**Computed band gaps for a set of crystals that contain indium**

The following values of band gaps for 10 crystals that contain indium are calculated, not measured. The calculations used r2SCAN0 as implemented in VASP 6.6.1. These calculations start from structures that had already been relaxed with PBEsol. No calculation is needed for the mean atomic mass, which is determined by the formula.

```
crystal             mean atomic mass (u)  band gap (eV)
YScInN3 (Imm2)                        48           3.29
Y2InN3 (P-3m1)                        56           3.36
In6SbAs2P3 (P-4m2)                    88           1.58
ScInN2 (R-3m)                         47           4.17
YScInN3 (P2/m)                        48           3.19
InAlSb2 (P3m1)                        96           2.10
GaIn3O6 (R3)                          51           4.12
AlGaIn2O6 (R3)                        42           4.97
GaInSbAs (P2)                         95           0.93
In2AsP (R3m)                          84           1.69
```

The band gap ranges from 0.93 eV for GaInSbAs to 4.97 eV for AlGaIn2O6. Crystals with a higher mean atomic mass generally have a smaller band gap, though not without exception.

Y2InN3 and YScInN3 (P2/m) run against this trend. The mean atomic mass of Y2InN3 is higher (56 u versus 48 u), while its band gap is larger (3.36 eV versus 3.19 eV). Averaged over the 3 crystals that contain arsenic, the band gap is 1.40 eV, compared with 3.60 eV for the others.